**Energy above the bulk, mean nearest-neighbour distance and minimum direct gap of single layers**

Here I have collected energy above the bulk, mean nearest-neighbour distance and minimum direct gap for 12 single layers. All values were calculated with rVV10, using the unnamed code.

```
crystal,energy above the bulk (J/m²),mean nearest-neighbour distance (Å),minimum direct gap (eV)
AgBP2S6,0.3,2.059,1.24
SiS2,0.4,2.335,1.92
PtMoSeS3,0.4,2.423,0.35
PtSn2Se3S3,0.4,2.567,1.09
GaIn5Se6,0.3,2.645,1.38
InSe,0.3,2.696,1.40
MoTe2,0.5,2.763,1.03
HfTiGe2Te8,0.5,2.764,0.53
Bi2Se3,0.5,2.828,1.15
MgI2,0.2,2.953,3.81
GeSnSb4Te8,0.5,3.022,0.40
Bi3SbTe6,0.4,3.107,1.12
```

The minimum direct gap is largest for MgI2, with 3.81 eV, and smallest for PtMoSeS3, with 0.35 eV. Broadly, a larger minimum direct gap comes with a lower energy above the bulk in this table, although the pattern is not strict. Bi2Se3 and PtMoSeS3 go against this tendency. Bi2Se3 has the larger minimum direct gap (1.15 eV against 0.35 eV), yet its energy above the bulk is higher (0.5 J/m² against 0.4 J/m²).